# Table of band gap and volume per atom for crystals that contain oxygen

The table below lists the band gap and volume per atom of 11 crystals that contain oxygen, as calculated with PBE in SIESTA. With PBE, band gaps are generally obtained smaller than in measurements. Volumes calculated with PBE are generally somewhat above the measured values, so the densities are somewhat too low. Whether each of these crystals can be synthesised is not established by such calculations. Some are known only as hypothetical structures.

```
crystal,structure,band gap (eV),volume per atom (Å³)
Al2O3,C2/m,4.378,9.7
K3GaO3,C2/m,2.594,18.7
LaScAl2O6,R3,4.391,10.7
ReW2O9,P-3m1,0.000,13.9
InCuO2,R-3m,0.163,14.5
Sr2ZrRuO6,I4/m,0.000,13.4
VSeO,Cmmm,0.000,14.7
HfO2,I4_1/amd,4.346,14.3
AlPO4,C222_1,5.347,14.0
AlGa2InO6,P-3m1,1.815,11.2
MgCuO2,P-6m2,0.000,11.4
```

The band gaps and volumes per atom in the table show no consistent connection. Separating the 4 crystals that contain aluminium from the others gives mean band gaps of 3.983 eV and 1.015 eV, respectively.